Calculations with LAK in VASP gave the densities of states near the Fermi level of 21 crystals of two elements. These values are collected in the table. Before these calculations, the structures had been relaxed with r2SCAN. Unlike the other columns, the mean atomic mass is fixed by the formula. It was not calculated.

<table>
<tr><th>crystal</th><th>structure</th><th>DOS within 0.2 eV of the Fermi level (states/eV per atom)</th><th>mean atomic mass (u)</th></tr>
<tr><td>TiPt</td><td>R-3m</td><td>1.225</td><td>121.5</td></tr>
<tr><td>Ta5W</td><td>Cmmm</td><td>1.006</td><td>181.4</td></tr>
<tr><td>ZrCu2</td><td>Cmcm</td><td>0.870</td><td>72.8</td></tr>
<tr><td>RhRu9</td><td>P-6m2</td><td>0.830</td><td>101.3</td></tr>
<tr><td>TiAl3</td><td>Pmm2</td><td>0.598</td><td>32.2</td></tr>
<tr><td>NbPd2</td><td>Immm</td><td>0.575</td><td>101.9</td></tr>
<tr><td>LiPt</td><td>P2_13</td><td>0.542</td><td>101.0</td></tr>
<tr><td>WPb2</td><td>P6_222</td><td>0.513</td><td>199.4</td></tr>
<tr><td>HfNi2</td><td>cubic Laves</td><td>0.506</td><td>98.6</td></tr>
<tr><td>Ga5Pb3</td><td>C222</td><td>0.409</td><td>121.3</td></tr>
<tr><td>TiAl3</td><td>I4/mmm</td><td>0.388</td><td>32.2</td></tr>
<tr><td>In4Au</td><td>Ccce</td><td>0.368</td><td>131.2</td></tr>
<tr><td>Hg2Pt</td><td>P4/mmm</td><td>0.314</td><td>198.8</td></tr>
<tr><td>InCu2</td><td>P-3m1</td><td>0.292</td><td>80.6</td></tr>
<tr><td>CuAg</td><td>P4/mmm</td><td>0.268</td><td>85.7</td></tr>
<tr><td>WO2</td><td>rutile</td><td>0.265</td><td>71.9</td></tr>
<tr><td>Ag3Sn</td><td>Pmmn</td><td>0.244</td><td>110.6</td></tr>
<tr><td>Au2Bi</td><td>cubic Laves</td><td>0.220</td><td>201.0</td></tr>
<tr><td>PdSn</td><td>Pnma</td><td>0.219</td><td>112.6</td></tr>
<tr><td>WAs2</td><td>Cmc2_1</td><td>0.163</td><td>111.2</td></tr>
<tr><td>MoP2</td><td>Cmc2_1</td><td>0.155</td><td>52.6</td></tr>
</table>

The density of states near the Fermi level ranges from 0.155 states/eV per atom for MoP2 to 1.225 states/eV per atom for TiPt. The mean atomic mass and the density of states near the Fermi level are not clearly related here. Split the table in two. The 3 crystals that contain titanium average 0.737 states/eV per atom in density of states near the Fermi level. The others average 0.431 states/eV per atom. TiPt and Ga5Pb3 have nearly the same mean atomic mass, 121.5 u and 121.3 u. Their density of states near the Fermi level differs clearly, 1.225 states/eV per atom against 0.409 states/eV per atom.